For 6 films that contain nitrogen we computed the ionisation energy and band gap at the PBE level in Quantum ESPRESSO. The results are given in the following table. All calculations start from structures relaxed with LDA.

```
crystal	crystal structure	film	ionisation energy (eV)	band gap (eV)
B3PN2(100)	Imm2	8.3 Å	5.9	1.633
ZnGeN2(100)	Pna2_1	13.5 Å	5.4	1.115
InAlN2(11-20)	P3m1	9.8 Å	5.2	1.079
ScAlN2(11-20)	P-6m2	5.2 Å	3.6	1.026
LuYN2(110)	P4/mmm	7.1 Å	3.1	0.282
ScInN2(110)	P4/mmm	11.3 Å	3.7	0.185
```

Broadly speaking, the crystals whose band gap is larger are also the ones whose ionisation energy is higher. One exception is ScAlN2(11-20) compared with ScInN2(110): ScAlN2(11-20) has the larger band gap of the two (1.026 eV against 0.185 eV), yet its ionisation energy is lower (3.6 eV against 3.7 eV).